The table below lists the mean nearest-neighbour distance, density and minimum direct gap of 11 crystals of three elements, calculated with PBEsol+D3 in SIESTA. The column for mean atomic mass is computed from the formula of each crystal and is independent of the method used.

```
crystal,structure,mean atomic mass (u),mean nearest-neighbour distance (Å),density (g/cm³),minimum direct gap (eV)
LiNO2,Imm2,13.24,1.51,2.238,2.06
MgBe2N2,P-3m1,14.07,1.85,3.106,5.27
KNO2,Imm2,21.28,1.65,1.976,2.49
AlIn2N3,P-3m1,49.77,2.20,7.406,1.23
KHgF3,cubic perovskite,59.34,2.42,5.504,3.38
AlCuSe2,I-42d,62.12,2.39,4.892,1.27
CdSiAs2,I-42d,72.58,2.43,5.112,0.77
NaAgBr2,R-3m,72.67,2.86,5.074,2.42
Rb2SnBr6,Fm-3m,85.45,2.89,4.291,0.82
Cd2HgS3,I-4m2,86.93,2.50,6.019,0.66
LaTeCl,P4/nmm,100.65,3.07,6.116,0.45
```

The largest minimum direct gap in the table belongs to MgBe2N2 (5.27 eV), the smallest to LaTeCl (0.45 eV). There is a general tendency for the mean atomic mass to be lower in crystals with a larger minimum direct gap. Not every pair follows the trend, however. KHgF3 has a larger minimum direct gap than LiNO2, with 3.38 eV compared with 2.06 eV, but its mean atomic mass of 59.34 u is higher than the 13.24 u of LiNO2.